# Calculated band gap on the k-point mesh and net spin moment per atom for crystals that contain chromium

For 11 crystals that contain chromium I calculated the band gap on the k-point mesh and net spin moment per atom with r2SCAN, using VASP. The results are in the table. The crystal structures had been relaxed with PBE+U before these calculations. Zero stands for any gap under 0.1 eV. Unlike the other columns, the mean atomic mass came from the formula alone.

```
crystal      structure  mean atomic mass (u)  gap on the k-point mesh (eV)  net moment per atom (μB)
Zn3Cr4CdO12       Im-3                  35.4                          0.00                     0.400
Ba3ZnCrO6         R-3c                  56.9                          0.00                     0.000
Mg2Mn2CrO8      Pmn2_1                  26.0                          0.88                     0.616
CaCrAg2F7         Ima2                  40.1                          2.06                     0.273
YSc2CrO6        Cmc2_1                  32.7                          1.53                     0.300
MgCrHgF6        P4_2nm                  43.4                          0.00                     0.442
Li3Cr3FeO8         P-1                  24.0                          0.00                     0.187
Ba3CrHgO6         C2/c                  69.1                          0.38                     0.181
CrAg2OF4        Cmc2_1                  45.0                          0.00                     0.250
Sc2Cr4O9          Pbam                  29.5                          1.44                     0.000
LiLa4CrO8         Cmmm                  53.0                          1.49                     0.000
```

I could not see any clear link between the band gap on the k-point mesh and the mean atomic mass in these results.